The table below lists 12 crystals of four elements with their maximum atomic spin moment and volume per atom. All values were calculated with rVV10 in the unnamed plane-wave code.

```
crystal     structure  max. spin moment of an atom (μB)  volume per atom (Å³)
VRe3Se2S6        P3m1                              0.60                 18.91
TiGaS2Br2        Pmm2                              0.64                 23.84
HfVPd3S10          Cm                              0.72                 19.59
TiAl2GaAs4      P-4m2                              0.72                 24.30
TiAl2GaSb4      P-4m2                              0.81                 30.98
VSnAs2Cl2        P2/m                              0.83                 22.80
VWTe3S           P3m1                              0.88                 24.27
FeSbSe2S2       P-6m2                              1.98                 21.81
La2MnCdO6         R-3                              2.52                 13.35
Cr2SiGeS6          R3                              2.69                 19.59
TaMnTe2Se2      P-6m2                              2.81                 24.45
Cr2SiGeSe6         R3                              2.84                 22.90
```

The largest maximum atomic spin moment in the table belongs to Cr2SiGeSe6 (2.84 μB). The smallest maximum atomic spin moment belongs to VRe3Se2S6 (0.60 μB). Sorting by volume per atom does not bring any clear order into maximum atomic spin moment for this set. The mean maximum atomic spin moment is 0.76 μB for the 4 crystals that contain vanadium and 1.88 μB for all others.